Below you will find electronic permittivity and Poisson's ratio of 12 crystals that contain barium. The numbers come from LDA calculations run in Quantum ESPRESSO.

```
crystal                    electronic relative permittivity  Poisson's ratio
BaO (rock salt)                                       4.312           0.2961
BaSe (rock salt)                                      5.653           0.2685
BaS (rock salt)                                       5.152           0.2712
BaTiO3 (R3m)                                          6.196           0.2875
Ba3CdF8 (Pm-3m)                                       2.580           0.3540
BaSrTi2O6 (Fm-3m)                                     6.530           0.2388
Ba3PbSe4 (Pm-3m)                                      8.078           0.2828
BaZrO3 (cubic perovskite)                             4.923           0.2527
BaO2 (I4/mmm)                                         3.711           0.2918
BaTe (rock salt)                                      6.437           0.2713
BaHF (half-Heusler)                                   3.031           0.2925
BaCd3F8 (Pm-3m)                                       2.842           0.3882
```

In most cases a higher Poisson's ratio goes along with a lower electronic permittivity. Ba3PbSe4 goes against this: its Poisson's ratio is higher than that of BaZrO3 (0.2828 against 0.2527), yet its electronic permittivity is higher (8.078 against 4.923). Close Poisson's ratio values do not guarantee close electronic permittivity values. BaTiO3 and BaO2 sit at 0.2875 and 0.2918 for Poisson's ratio, but at 6.196 and 3.711 for electronic permittivity. The series BaO 4.312, BaS 5.152, BaSe 5.653, BaTe 6.437 swaps one element for the next one down its group, and the electronic permittivity goes up each time.